### Crystals of space group F-43m: maximum zone-centre phonon frequency without LO shift, Fermi velocity and minimum optical phonon frequency

The table below lists the maximum zone-centre phonon frequency without LO shift, Fermi velocity and minimum optical phonon frequency of 9 crystals of space group F-43m, all calculated with LDA in VASP.

| crystal | max. phonon at Γ, no LO shift (cm⁻¹) | mean Fermi velocity (×10⁵ m/s) | min. optical phonon at Γ (cm⁻¹) |
|---|---|---|---|
| InAgAuPd | 163 | 11.715 | 116.61 |
| Li2AlPd | 448 | 8.581 | 211.60 |
| Li2PdSb | 374 | 8.345 | 138.65 |
| Li2GaRh | 451 | 7.942 | 192.77 |
| MnCoAgSn | 198 | 3.490 | 111.38 |
| AlNiWMo | 318 | 3.103 | 159.63 |
| TiNiWMo | 258 | 2.674 | 144.25 |
| NbNiWMo | 230 | 2.657 | 127.04 |
| FeCoRuSi | 322 | 2.439 | 233.24 |

Of the crystals in the table, InAgAuPd has the highest Fermi velocity (11.715 ×10⁵ m/s) and FeCoRuSi the lowest Fermi velocity (2.439 ×10⁵ m/s). In this table the minimum optical phonon frequency and the Fermi velocity show no clear relation to each other. If you separate out the 3 crystals that contain palladium, their mean Fermi velocity is 9.547 ×10⁵ m/s, compared with 3.718 ×10⁵ m/s for the rest.